Calculations with VASP 6.6.1 at the PBE level furnish the volume per atom, net spin moment per atom and formation energy of the 12 crystals that contain antimony collected in the following table. The mean atomic mass requires no calculation, being determined by the composition.

| crystal | volume per atom (Å³) | net moment per atom (μB) | mean atomic mass (u) | formation energy (eV/atom) |
|---|---|---|---|---|
| Zn7Co9Sb2As6 (Fm-3m) | 15.2 | 0.1 | 70.0 | -0.13 |
| ScNi4Sb2 (P4_2/mnm) | 15.5 | 0.0 | 74.7 | -0.37 |
| Mn2FeCuSb2 (R3m) | 17.6 | 1.2 | 78.8 | 0.05 |
| MnSb4 (C2/m) | 27.6 | 0.5 | 108.4 | 0.05 |
| Sc5NiSb9 (P4/n) | 23.7 | 0.0 | 92.0 | -0.56 |
| La3Co3Sb4 (I-43d) | 23.4 | 0.4 | 108.1 | -0.65 |
| MnCrSb2 (P-3m1) | 20.1 | 1.4 | 87.6 | 0.03 |
| FeCu3Sb2 (P4mm) | 16.5 | 0.4 | 81.7 | 0.12 |
| Mn2Cu3Sb4 (P6_3/mmc) | 18.5 | 0.6 | 87.5 | 0.01 |
| Ba3MnSb3 (Cmce) | 39.0 | 0.6 | 118.9 | -0.80 |
| La5CoSb3 (P6_3/mcm) | 30.1 | 0.0 | 124.3 | -0.87 |
| MnFeSb (P4/nmm) | 16.2 | 0.0 | 77.5 | 0.05 |

The volume per atom ranges from 15.2 Å³ for Zn7Co9Sb2As6 to 39.0 Å³ for Ba3MnSb3. A larger volume per atom tends to accompany a higher mean atomic mass in this table. The tendency does not hold for Mn2FeCuSb2 and FeCu3Sb2. Although the volume per atom of Mn2FeCuSb2 is larger (17.6 Å³ as against 16.5 Å³), its mean atomic mass of 78.8 u is lower than the 81.7 u of FeCu3Sb2.